For 12 crystals that contain vanadium, the density, formation energy and mean nearest-neighbour distance were calculated with PBEsol, using VASP. The table collects the results. No calculation enters the mean atomic mass, which is fixed by the formula of each crystal.

```
crystal           mean atomic mass (u)  density (g/cm³)  formation energy (eV/atom)  mean nearest-neighbour distance (Å)
V3GeSnC3 (Pmm2)                     48              5.5                      0.4931                               2.0174
VAu4 (C2/m)                        168             17.0                     -0.0214                               2.7972
TiTaVGe3 (Imm2)                     83              8.3                     -0.1480                               2.5156
TaNbV2Si4 (Pmmm)                    61              7.2                     -0.3416                               2.5348
ZrVC2 (P4/mmm)                      42              6.4                     -0.5051                               2.1897
Ti3VSi8 (Pmm2)                      35              4.3                     -0.5976                               2.4777
VMoN2 (P4/mmm)                      44              7.9                     -0.7034                               2.0982
BiVO4 (P-4m2)                       54              8.2                     -1.5190                               2.1068
KV2HO6 (R3)                         24              3.2                     -2.0332                               1.7204
HfVW2O8 (C222)                      60              9.0                     -2.3862                               1.9512
TaVO5 (Pmm2)                        45              5.7                     -2.5970                               1.8028
CaVO3 (Cmcm)                        28              2.8                     -2.7881                               1.8849
```

The mean nearest-neighbour distance and the formation energy tend to rise together: a larger mean nearest-neighbour distance usually comes with a higher formation energy. Compare Ti3VSi8 with V3GeSnC3: a larger mean nearest-neighbour distance for Ti3VSi8 (2.4777 Å against 2.0174 Å) comes with a lower formation energy (-0.5976 eV/atom against 0.4931 eV/atom).